# Results for films that contain oxygen: work function and density of states near the Fermi level

Below are 6 films that contain oxygen with their work function and density of states near the Fermi level, each calculated with BLYP using SIESTA. Before these calculations, all structures had been relaxed with r2SCAN.

| crystal | crystal structure | film | work function (eV) | DOS within 0.2 eV of the Fermi level (states/eV per atom) |
|---|---|---|---|---|
| Nb4O5(001) | P4_2/nmc | 7.2 Å | 3.51 | 0.28 |
| MoGeO2(11-20) | R-3m | 8.4 Å | 3.37 | 0.31 |
| TiNbO4(100) | I-4m2 | 5.9 Å | 3.23 | 0.34 |
| Sr2Cu3O5(100) | Cmmm | 7.8 Å | 3.83 | 0.77 |
| Rh2WO6(001) | P4_2/mnm | 4.5 Å | 4.56 | 0.83 |
| Sr2AlO4(100) | I4/mmm | 9.4 Å | 4.43 | 0.93 |

In this table, Rh2WO6(001) has the largest work function, at 4.56 eV, and TiNbO4(100) the smallest, at 3.23 eV. If you sort the crystals by density of states near the Fermi level, the work function mostly increases along with it, though a few crystals break the pattern. One exception is TiNbO4(100), with a density of states near the Fermi level of 0.34 states/eV per atom and a work function of 3.23 eV, compared with Nb4O5(001), with a density of states near the Fermi level of 0.28 states/eV per atom and a work function of 3.51 eV. Its density of states near the Fermi level is higher, but its work function is smaller.